Here we turn to 8 crystals of space group P4/mmm. Their band gap and effective electron mass, as listed in the table, come from calculations with r2SCAN performed in GPAW 26.7.0. As for the mean atomic mass, it follows from the formula alone and is not a product of the calculations.

| crystal | band gap (eV) | electron mass (mₑ) | mean atomic mass (u) |
|---|---|---|---|
| CsCaIBr2 | 4.80 | 0.657 | 91.94 |
| SrCaTi2O6 | 2.31 | 0.599 | 31.94 |
| BaSrHf2O6 | 4.21 | 0.486 | 67.79 |
| Tl2ICl | 2.06 | 0.391 | 142.78 |
| CsPbIF2 | 2.42 | 0.241 | 101.00 |
| RbTlH2 | 0.68 | 0.234 | 72.97 |
| CsCdBr2Cl | 1.64 | 0.217 | 88.12 |
| CsSnIBrCl | 0.38 | 0.091 | 98.77 |

Of the crystals listed, CsCaIBr2 has the largest effective electron mass, at 0.657 mₑ, and CsSnIBrCl the smallest, at 0.091 mₑ. The table shows a general tendency for the band gap to rise with the effective electron mass, even if individual crystals depart from it. A comparison of SrCaTi2O6 with BaSrHf2O6 runs the other way. With 0.599 mₑ against 0.486 mₑ, the effective electron mass of SrCaTi2O6 is larger, while its band gap, 2.31 eV against 4.21 eV, is smaller.